**Calculated values of formation energy, volume per atom, lattice parameter c and density across crystals of space group P4/nmm**

Using revTPSS as implemented in VASP, we computed the formation energy, volume per atom, lattice parameter c and density of 6 crystals of space group P4/nmm. The table below summarizes these values.

| crystal | formation energy (eV/atom) | volume per atom (Å³) | c (Å) | density (g/cm³) |
|---|---|---|---|---|
| KMgBi | -0.49 | 34.065 | 8.4611 | 4.43 |
| NaSnSb | -0.16 | 32.603 | 6.6446 | 4.47 |
| NaMgBi | -0.42 | 28.999 | 7.8434 | 4.89 |
| CsMgBi | -0.50 | 38.884 | 9.1382 | 5.21 |
| NaMgSb | -0.55 | 27.432 | 7.7041 | 3.41 |
| RbMgBi | -0.48 | 36.360 | 8.7693 | 4.85 |

The lattice parameter c ranges from 6.6446 Å for NaSnSb up to 9.1382 Å for CsMgBi. As a rule, though not without exceptions, a larger volume per atom goes along with a larger lattice parameter c in this set.

An exception is NaSnSb: its volume per atom is larger than that of NaMgBi (32.603 Å³ against 28.999 Å³), yet its lattice parameter c is smaller (6.6446 Å against 7.8434 Å). The mean lattice parameter c is 7.3974 Å among the 3 crystals that contain sodium and 8.7895 Å among the rest. Along NaMgBi 7.8434 Å, KMgBi 8.4611 Å, RbMgBi 8.7693 Å, CsMgBi 9.1382 Å, a series in which a single element moves down its group, the lattice parameter c increases step by step.